The table lists mean nearest-neighbour distance, band gap and surface energy for 6 films that contain oxygen, all calculated with PBE+U in SIESTA.

| crystal | crystal structure | film | mean nearest-neighbour distance (Å) | band gap (eV) | surface energy (J/m²) |
|---|---|---|---|---|---|
| ZrTiO4(001) | P2/c | 7.6 Å | 1.9501 | 2.511 | 1.1 |
| TiO2(010) | Pnma | 3.8 Å | 1.8499 | 3.748 | 0.4 |
| Cu2O(111) | Pn-3m | 5.0 Å | 1.8703 | 0.955 | 0.8 |
| BiVO4(110) | I4_1/amd | 5.2 Å | 1.8305 | 3.220 | 0.4 |
| HfTiO4(100) | I-4m2 | 7.8 Å | 1.9270 | 3.117 | 0.8 |
| InCuO2(10-10) | R-3m | 5.8 Å | 1.9039 | 0.000 | 1.3 |

Range of band gap: from 0.000 eV for InCuO2(10-10) up to 3.748 eV for TiO2(010). In crystals whose surface energy is higher, the band gap is mostly smaller. Compare ZrTiO4(001) with Cu2O(111): ZrTiO4(001) has the higher surface energy (1.1 J/m² against 0.8 J/m²) but the larger band gap (2.511 eV against 0.955 eV). Averaged over the 3 crystals that contain titanium, the band gap is 3.125 eV. The remaining crystals average 1.392 eV.